# Computed elastic constant C11, effective electron mass, shear modulus and Poisson's ratio of crystals that contain magnesium

Calculated with r2SCAN in the unnamed plane-wave code, the elastic constant C11, effective electron mass, shear modulus and Poisson's ratio of 12 crystals that contain magnesium are collected in the table below.

| crystal | structure | C11 (GPa) | electron mass (mₑ) | shear modulus (GPa) | Poisson's ratio |
|---|---|---|---|---|---|
| MgCd3Se2S2 | P3m1 | 78 | 0.151 | 17 | 0.363 |
| MgGeO3 | R-3 | 383 | 0.357 | 108 | 0.259 |
| MgZrN2 | P3m1 | 341 | 0.844 | 74 | 0.316 |
| MgZnHgTe3 | P3m1 | 67 | 0.077 | 16 | 0.331 |
| MgZnSi2O6 | R3 | 460 | 0.402 | 110 | 0.278 |
| MgMnF6 | Fm-3m | 210 | 1.589 | 44 | 0.282 |
| MgIn2O4 | spinel | 214 | 0.276 | 65 | 0.308 |
| MgTe | NiAs type | 85 | 0.295 | 24 | 0.293 |
| Mg2SiGeO6 | R3 | 422 | 0.421 | 120 | 0.250 |
| MgGaInS4 | R3m | 98 | 0.220 | 18 | 0.386 |
| Ba2MgTeO6 | Fm-3m | 200 | 0.369 | 80 | 0.238 |
| MgHfAl2O6 | R3 | 392 | 0.837 | 110 | 0.264 |

Effective electron mass and elastic constant C11 tend to rise together here: a higher elastic constant C11 mostly comes with a larger effective electron mass. Against the tendency, MgZnSi2O6 has a higher elastic constant C11 than MgMnF6 (460 GPa against 210 GPa) and still an effective electron mass that is smaller, 0.402 mₑ against 1.589 mₑ. Similarly, the elastic constant C11 of MgIn2O4 (214 GPa) is higher than that of Ba2MgTeO6 (200 GPa), and yet the effective electron mass of MgIn2O4, 0.276 mₑ, is smaller than the 0.369 mₑ of Ba2MgTeO6. Close in elastic constant C11 (210 GPa and 214 GPa), MgMnF6 and MgIn2O4 are clearly apart in effective electron mass (1.589 mₑ and 0.276 mₑ).